Electron affinity and band gap of films with (11-20) faces that contain oxygen from calculation

The table below gives the electron affinity and band gap for 11 films with (11-20) faces that contain oxygen. All values were obtained from HSEsol calculations carried out in VASP 6.6.1. Structural relaxation had been carried out separately with PBE before the properties were computed.

| crystal | crystal structure | film | electron affinity (eV) | band gap (eV) |
|---|---|---|---|---|
| YAlO3(11-20) | R-3c | 10.6 Å | 2.148 | 5.498 |
| MgAlGaO4(11-20) | R3m | 4.8 Å | 3.390 | 4.297 |
| YScO3(11-20) | P3m1 | 7.1 Å | 1.376 | 4.194 |
| LaYCu2O4(11-20) | – | 8 Å, Y at the surface | 1.830 | 3.782 |
| MgZnO2(11-20) | R3m | 6.5 Å | 3.275 | 3.563 |
| LaCuO2(11-20) | – | 8 Å, La at the surface | 1.362 | 3.562 |
| LaAlCu2O4(11-20) | – | 8 Å, Al at the surface | 2.859 | 3.498 |
| LaInCu2O4(11-20) | – | 8 Å, In at the surface | 3.440 | 2.707 |
| AlInCu2O4(11-20) | P-3m1 | 7.8 Å | 4.025 | 1.504 |
| InCuO2(11-20) | P6_3/mmc | 8.4 Å | 4.113 | 1.427 |
| Mg3SeO2(11-20) | P-3m1 | 9.9 Å | 3.743 | 0.618 |

With an electron affinity of 4.113 eV, InCuO2(11-20) stands at the upper end of the range, while LaCuO2(11-20), at 1.362 eV, marks the lower end. For the majority of entries, a crystal whose band gap is larger than that of another has a smaller electron affinity. For MgAlGaO4(11-20) and LaCuO2(11-20) the trend is reversed: MgAlGaO4(11-20) has the larger band gap of the two (4.297 eV against 3.562 eV), while its electron affinity is larger (3.390 eV against 1.362 eV). The mean electron affinity is 1.785 eV among the 3 crystals that contain yttrium and 3.276 eV among the remaining ones.